I used Quantum ESPRESSO with r2SCAN to calculate the densities of states near the Fermi level of 9 crystals of two elements, and the table lists the results. The geometry of each crystal comes from a prior relaxation with PBEsol. The column of mean atomic masses is derived from the formulas alone.

| crystal | structure | DOS within 0.2 eV of the Fermi level (states/eV per atom) | mean atomic mass (u) |
|---|---|---|---|
| TiSi2 | P6_222 | 0.4 | 34.68 |
| VSi2 | P6_222 | 0.5 | 35.70 |
| PdF2 | rutile | 0.8 | 48.14 |
| NbSi2 | P6_222 | 0.3 | 49.69 |
| MnNi | CsCl type | 0.5 | 56.82 |
| TaSi2 | P6_222 | 0.3 | 79.04 |
| CdAg3 | Pnnm | 0.3 | 109.00 |
| Zr3Au | Pm-3n | 0.9 | 117.66 |
| AgW | Cmmm | 0.7 | 145.86 |

The density of states near the Fermi level does not follow the mean atomic mass in any evident way here. Crystals that contain silicon, of which there are 4, average 0.4 states/eV per atom in density of states near the Fermi level, while the others average 0.6 states/eV per atom.